The table below lists the effective electron mass, effective hole mass and mean nearest-neighbour distance of 15 crystals that contain antimony, all calculated with AM05 in SIESTA 5.4.2.

| crystal | structure | electron mass (mₑ) | hole mass (mₑ) | mean nearest-neighbour distance (Å) |
|---|---|---|---|---|
| Li2TaSbO6 | R-3 | 0.635 | 2.21 | 1.98 |
| TaAg2SbO6 | R-3 | 0.507 | 2.02 | 2.06 |
| AgSbO2 | C2/m | 0.612 | 1.37 | 2.09 |
| Na3SbS4 | I-43m | 0.798 | 0.94 | 2.60 |
| PbSb2O6 | P-31m | 0.408 | 0.72 | 2.10 |
| Li3SbS4 | I-43m | 1.006 | 0.69 | 2.54 |
| Mg4SbNCl2 | I-4m2 | 0.168 | 0.54 | 2.42 |
| InSbSe2 | P3m1 | 1.382 | 0.39 | 2.75 |
| GaBSbP | P3m1 | 0.383 | 0.23 | 2.16 |
| AlSb | wurtzite | 0.153 | 0.21 | 2.68 |
| Ga8SbAsP6 | Cm | 0.098 | 0.19 | 2.39 |
| Al5InSb6 | P31m | 0.153 | 0.18 | 2.69 |
| AlGa2SbAs2 | P1 | 0.043 | 0.09 | 2.50 |
| Al2GaInSb4 | P-4m2 | 0.040 | 0.09 | 2.70 |
| AlGa3SbAs3 | Cm | 0.036 | 0.08 | 2.49 |

Of all the entries, Li2TaSbO6 shows the largest effective hole mass (2.21 mₑ) and AlGa3SbAs3 the smallest (0.08 mₑ). As a rough rule in this table, the effective electron mass is larger for crystals whose effective hole mass is larger, although not every pair follows it.

One pair that goes against the trend is TaAg2SbO6 and InSbSe2. The effective hole mass is 2.02 mₑ for TaAg2SbO6 and 0.39 mₑ for InSbSe2, while the effective electron mass is 0.507 mₑ and 1.382 mₑ, so the effective electron mass of TaAg2SbO6 is smaller despite its larger effective hole mass. Averaged over the 4 entries that contain oxygen, the effective hole mass is 1.58 mₑ, while the remaining crystals average 0.33 mₑ.